**Calculated lattice parameter a and minimum direct gap of crystals of space group P4/mmm that contain chlorine**

The table below lists the lattice parameter a and minimum direct gap of 10 crystals of space group P4/mmm that contain chlorine, all calculated with LDA in VASP 6.6.1.

```
crystal,a (Å),minimum direct gap (eV)
RbKPb2Cl6,5.51,1.514
CsLiPb2Cl6,5.51,1.557
RbNaPb2Cl6,5.51,1.532
RbLiPb2Cl6,5.50,1.538
KLiPb2Cl6,5.50,1.537
Cs2LiBiCl6,5.26,1.245
RbCuPb2Cl6,5.24,1.005
Rb2LiBiCl6,5.23,1.337
TiCl2O,4.75,1.185
Na2CaH2Cl2,4.09,2.220
```

Split the table in two. The 6 crystals that contain lead average 5.46 Å in lattice parameter a, the others 4.83 Å. There is no clear trend linking minimum direct gap and lattice parameter a among these crystals.

Calculations like these cannot tell us whether all of these crystals can actually be made, and some of them exist only on paper.